Computed band gaps of crystals of space group Im-3m

This table collects calculated band gaps for 7 crystals of space group Im-3m. The calculations used rev-vdW-DF2 and were carried out in Quantum ESPRESSO 7.5. No calculation is needed for the mean atomic mass, which is fixed by the formula.

```
crystal  mean atomic mass (u)  band gap (eV)
MoF6                       30            4.1
SCl6                       35            0.0
MoBr6                      82            0.6
SF6                        21            5.9
MoH6                       15            0.0
MoCl6                      44            1.2
WCl6                       57            1.8
```

Moving down the group in MoF6 4.1 eV, MoCl6 1.2 eV, MoBr6 0.6 eV, the band gap drops steadily. Knowing the band gap of a crystal here says little about its mean atomic mass.